## Calculated gap between filled and empty levels and outward shift of the neighbours of sulfur vacancies in crystals that contain sulfur

Listed are 12 sulfur vacancies in crystals that contain sulfur together with their gap between filled and empty levels and outward shift of the neighbours. The numbers come from calculations with rVV10, run in the unnamed plane-wave code.

```
crystal      crystal structure                                     defect  gap between filled and empty levels (eV)  mean outward shift of neighbours (Å)
GeSb2Te2S2                 R3m  S vacancy (6-fold site), cell of 27 atoms                                       0.0                                -0.072
GaInSeS                  P-6m2                S vacancy, cell of 31 atoms                                       0.3                                -0.239
P2S7                       P-1  S vacancy (site 1 of 7), cell of 35 atoms                                       1.3                                -0.057
MnSbS3                     R-3                S vacancy, cell of 29 atoms                                       0.2                                -0.058
WMo3S8                    Imm2  S vacancy (site 2 of 4), cell of 23 atoms                                       0.2                                -0.027
CoC2S2N2                  C2/m                S vacancy, cell of 27 atoms                                       0.0                                 0.002
Al3Ga5Se4S4               P3m1  S vacancy (site 2 of 4), cell of 47 atoms                                       0.5                                -0.233
NiPS3                     C2/m  S vacancy (site 1 of 2), cell of 29 atoms                                       0.0                                -0.188
Mo2SeS3                     Pm  S vacancy (site 1 of 3), cell of 35 atoms                                       0.4                                -0.010
Mo2Te2SeS                   Cm  S vacancy (site 2 of 2), cell of 23 atoms                                       0.1                                -0.044
W2MoS6                      Cm  S vacancy (site 5 of 6), cell of 35 atoms                                       0.5                                -0.022
WMoSe2S2                    Pm  S vacancy (site 2 of 4), cell of 23 atoms                                       0.4                                -0.055
```

Knowing the outward shift of the neighbours of a crystal here tells you little about its gap between filled and empty levels, because the two do not track each other in any clear way. The S vacancy in P2S7 and the S vacancy in MnSbS3 are almost equal in outward shift of the neighbours, at -0.057 Å and -0.058 Å. In gap between filled and empty levels they are clearly apart, at 1.3 eV and 0.2 eV.